## Crystals that contain aluminium and their band gaps

We report the band gaps of 8 crystals that contain aluminium. The values were obtained from vdW-DF-C09 calculations in SIESTA 5.4.2. All structures were first relaxed with r2SCAN, a method other than the one used here. The mean atomic mass follows from the formula alone and does not come from the calculations.

| crystal | mean atomic mass (u) | band gap (eV) |
|---|---|---|
| AlB5N6 (P3m1) | 13.76 | 3.34 |
| AlGaBN3 (P3m1) | 24.92 | 2.83 |
| HfAl2PbO6 (R32) | 53.56 | 2.40 |
| Al5InN6 (P3m1) | 27.81 | 1.57 |
| Al2GaP2N (Imm2) | 33.27 | 0.84 |
| Al2In3AsP2N2 (Pm) | 56.33 | 0.00 |
| Al4Ni3Ag (P4/mmm) | 48.98 | 0.00 |
| Al12CuAgIr2 (P3m1) | 54.98 | 0.00 |

A larger band gap generally goes with a lower mean atomic mass, although not in every case. HfAl2PbO6 and Al2GaP2N run against this tendency. HfAl2PbO6 has the larger band gap of the two (2.40 eV against 0.84 eV), yet its mean atomic mass is higher (53.56 u against 33.27 u).